**Films that contain yttrium: minimum direct gap and ionisation energy**

Below are minimum direct gap and ionisation energy of 7 films that contain yttrium, calculated with HSE06@PBE using GPAW. The calculations start from structures already relaxed with PBE.

| crystal | crystal structure | film | minimum direct gap (eV) | ionisation energy (eV) |
|---|---|---|---|---|
| YAl3N4(100) | C2/m | 19.8 Å | 2.212 | 4.41 |
| LiYNCl(11-20) | R3m | 7.0 Å | 2.900 | 4.39 |
| YAlGaN3(100) | P2_1 | 10.2 Å | 2.937 | 4.58 |
| YBiO3(11-20) | P3m1 | 7.5 Å | 3.907 | 5.25 |
| Y2SO2(11-20) | P-3m1 | 3.8 Å | 3.923 | 5.83 |
| LuYO3(11-20) | P3m1 | 5.4 Å | 3.978 | 5.34 |
| YTaO4(010) | P2/c | 16.6 Å | 6.191 | 8.78 |

Crystals with a larger minimum direct gap mostly have a higher ionisation energy as well. The trend does not hold for LiYNCl(11-20) and YAl3N4(100). Although the minimum direct gap of LiYNCl(11-20) is larger (2.900 eV versus 2.212 eV), its ionisation energy is lower (4.39 eV versus 4.41 eV). For the 4 entries that contain oxygen, the mean ionisation energy comes to 6.30 eV, while the rest come to 4.46 eV.